# Calculated outward shift of the neighbours and maximum shift of a host atom of point defects in crystals that contain antimony

The table below lists the outward shift of the neighbours and maximum shift of a host atom of 17 point defects in crystals that contain antimony, calculated with PBEsol in VASP.

| crystal | crystal structure | defect | mean outward shift of neighbours (Å) | max. shift of a host atom (Å) |
|---|---|---|---|---|
| Al3Ga4Sb7 | R3m | Sb vacancy (site 5 of 7), cell of 41 atoms | -0.527 | 0.8 |
| In4SbAsP2 | R3m | Sb-on-As antisite, cell of 32 atoms | 0.111 | 0.1 |
| AlGaSbP | P3m1 | Sb-on-P antisite, cell of 36 atoms | 0.202 | 0.2 |
| In3SbAsP | P3m1 | Sb vacancy, cell of 23 atoms | -0.250 | 0.5 |
| Al8Sb3AsP4 | R3m | Al-on-P antisite (site 2 of 2), cell of 32 atoms | 0.074 | 0.2 |
| Al3GaSb4 | P-43m | Sb-on-Al antisite, cell of 32 atoms | 0.259 | 0.3 |
| Ga2SbP | R3m | Ga vacancy (next to 3 P and 1 Sb), cell of 31 atoms | -0.492 | 2.1 |
| Al2InSb3 | Imm2 | In vacancy, cell of 29 atoms | -0.441 | 0.5 |
| Al4SbAs3 | Cm | Al vacancy (site 4 of 4), +1.2% biaxial strain in the (10-10) plane, cell of 31 atoms | -0.190 | 0.5 |
| SrCd2Sb2 | P-3m1 | Sr-on-Cd antisite, cell of 30 atoms | 0.174 | 0.2 |
| LuScNi2Sb2 | R3m | Ni vacancy (next to 3 Lu, 4 Sb and 1 Sc), cell of 23 atoms | -0.040 | 0.1 |
| NiSbS | P2_13 | S vacancy, cell of 23 atoms | -0.058 | 0.5 |
| Al3SbAs2 | I-4m2 | As-on-Sb antisite, cell of 30 atoms | -0.145 | 0.1 |
| Sb4Te5Se | C2/m | Se-on-Sb antisite (next to 1 Se and 5 Te), cell of 30 atoms | 0.012 | 0.2 |
| AlSb | zinc blende | Sb-on-Al antisite, cell of 32 atoms | 0.263 | 0.3 |
| Al3Ga2Sb2As3 | R3m | Sb vacancy (next to 4 Al), cell of 29 atoms | -0.472 | 0.6 |
| Ga4InSb5 | R3m | Ga vacancy (site 4 of 4), cell of 29 atoms | -0.491 | 2.0 |

For most pairs of crystals, the one with the larger outward shift of the neighbours has the smaller maximum shift of a host atom. The comparison of the Sb-on-Al antisite in Al3GaSb4 with the As-on-Sb antisite in Al3SbAs2 departs from the trend: the outward shift of the neighbours is 0.259 Å for the Sb-on-Al antisite in Al3GaSb4 and -0.145 Å for the As-on-Sb antisite in Al3SbAs2, but the maximum shift of a host atom is 0.3 Å and 0.1 Å, so the Sb-on-Al antisite in Al3GaSb4 has the larger value. The largest outward shift of the neighbours in the table belongs to the Sb-on-Al antisite in AlSb (0.263 Å), the smallest to the Sb vacancy in Al3Ga4Sb7 (-0.527 Å).